### Density and minimum optical phonon frequency of crystals of four elements from calculation

For 7 crystals of four elements, the density and minimum optical phonon frequency given below were calculated with LDA using the unnamed code.

```json
[
  {"crystal": "Li2TaNbO6 (C2)", "density (g/cm³)": 5.592, "min. optical phonon at Γ (cm⁻¹)": 64.99},
  {"crystal": "BaSrTi2O6 (R3m)", "density (g/cm³)": 5.831, "min. optical phonon at Γ (cm⁻¹)": 78.97},
  {"crystal": "AlGa3SbN3 (Pmm2)", "density (g/cm³)": 5.481, "min. optical phonon at Γ (cm⁻¹)": 42.09},
  {"crystal": "La2MnFeO6 (Fm-3m)", "density (g/cm³)": 7.490, "min. optical phonon at Γ (cm⁻¹)": -125.02},
  {"crystal": "BaHfAl2O6 (R32)", "density (g/cm³)": 7.434, "min. optical phonon at Γ (cm⁻¹)": -246.17},
  {"crystal": "YSc2Ga2N5 (Imm2)", "density (g/cm³)": 5.874, "min. optical phonon at Γ (cm⁻¹)": -140.63},
  {"crystal": "Sr2ZrHfO6 (I4/m)", "density (g/cm³)": 6.795, "min. optical phonon at Γ (cm⁻¹)": -83.77}
]
```

The density and the minimum optical phonon frequency tend to move in opposite directions: a higher density usually means a lower minimum optical phonon frequency. The tendency does not hold for BaSrTi2O6 and AlGa3SbN3. Although BaSrTi2O6 has the higher density, 5.831 g/cm³ compared with 5.481 g/cm³, its minimum optical phonon frequency of 78.97 cm⁻¹ is higher than the 42.09 cm⁻¹ of AlGa3SbN3. The density hardly separates BaSrTi2O6 from YSc2Ga2N5 (5.831 g/cm³ and 5.874 g/cm³), while the minimum optical phonon frequency does: 78.97 cm⁻¹ for BaSrTi2O6, -140.63 cm⁻¹ for YSc2Ga2N5. BaSrTi2O6 has the highest minimum optical phonon frequency in the table, 78.97 cm⁻¹, and BaHfAl2O6 the lowest, -246.17 cm⁻¹. In the table of phonon frequencies, a negative value stands for an imaginary frequency. An imaginary frequency means that the structure is not stable in this form.